The following table holds calculated values. It gives the formation energy, elastic constant C11, bulk modulus and mean nearest-neighbour distance for 8 crystals that contain fluorine. The calculations used PET-MAD-S 1.6+D3(BJ) in UPET.

```
crystal          formation energy (eV/atom)  C11 (GPa)  bulk modulus (GPa)  mean nearest-neighbour distance (Å)
BiTeF (P6_3mc)                       -1.228         79                31.2                                2.690
RbLaF4 (R-3m)                        -4.033         97                48.5                                2.439
RbYF4 (R-3m)                         -4.036        103                58.4                                2.313
Ca2NF (P-3m1)                        -2.241        150                73.8                                2.426
SrF2 (fluorite)                      -4.315        129                75.3                                2.501
CaF2 (fluorite)                      -4.307        148                87.7                                2.352
LuAgPF (R3m)                         -1.737        160                95.5                                2.404
MgF2 (fluorite)                      -3.730        315               124.3                                2.122
```

No crystal in the table has a bulk modulus above that of MgF2, which is 124.3 GPa. None has a bulk modulus below that of BiTeF, which is 31.2 GPa. The table shows a tendency. The bulk modulus mostly grows with the elastic constant C11. Ca2NF and SrF2 go against this tendency. The elastic constant C11 of Ca2NF is higher, at 150 GPa against 129 GPa. Yet its bulk modulus is lower, at 73.8 GPa against 75.3 GPa.